Crystals of space group Pmmm: computed volume per atom and shear modulus

For 11 crystals of space group Pmmm, the volume per atom and shear modulus were calculated with SevenNet-0 using SevenNet 0.13.0, and the results are collected in the following table.

```
crystal     volume per atom (Å³)  shear modulus (GPa)
MgScB4                      9.87                 80.6
NiAuPd4Sn2                 16.43                 29.0
FeCoAuPd                   14.24                 43.8
MnFeCoNi5                  11.11                 57.8
MnFeNi5Pt                  11.85                 59.3
LiLaGeP2                   19.87                 14.4
ZrVN2                      10.82                 71.4
HfTa3O8                    12.24                 63.5
TiCoRhRu                   13.49                 41.8
Fe2Ni5Cu                   11.18                 51.3
TaNbW2                     17.13                 43.6
```

Where the shear modulus is higher, the volume per atom is mostly smaller. Compared with MnFeCoNi5, HfTa3O8 has the higher shear modulus (63.5 GPa against 57.8 GPa). Even so, its volume per atom is larger: 12.24 Å³ against 11.11 Å³.